Crystals of space group I-4m2: volume per atom, maximum zone-centre phonon frequency without LO shift and minimum optical phonon frequency

Here we look at 7 crystals of space group I-4m2. For each of them the table gives the volume per atom, maximum zone-centre phonon frequency without LO shift and minimum optical phonon frequency, calculated with PET-OMAD-S in UPET 0.3.1.

```
crystal     volume per atom (Å³)  max. phonon at Γ, no LO shift (cm⁻¹)  min. optical phonon at Γ (cm⁻¹)
Ga2InSb2As                28.394                                 225.8                               38
AlSb2P3                   24.790                                 416.4                              −37
SiGe9                     22.460                                 379.9                               60
Mg4SbNCl2                 19.337                                 655.7                             −213
TiTa2NbGe4                17.369                                 271.0                             −104
HfTiO4                    12.562                                 671.9                              −90
NaLiPdH4                  11.053                                1865.7                              154
```

The maximum zone-centre phonon frequency without LO shift and the volume per atom tend to move in opposite directions: where the maximum zone-centre phonon frequency without LO shift is higher, the volume per atom is mostly smaller. An exception is AlSb2P3. Its maximum zone-centre phonon frequency without LO shift (416.4 cm⁻¹) is higher than that of TiTa2NbGe4 (271.0 cm⁻¹), while its volume per atom (24.790 Å³) is larger than that of TiTa2NbGe4 (17.369 Å³). If we take the 3 crystals that contain antimony, their mean volume per atom is 24.174 Å³. For the remaining crystals it is 15.861 Å³. The table gives the phonon frequencies of the structure. Negative values here are imaginary frequencies, which indicate that the structure is not stable in this arrangement. Not every crystal in this list has necessarily been made, and calculations like these cannot show whether it can be. Some exist only on paper.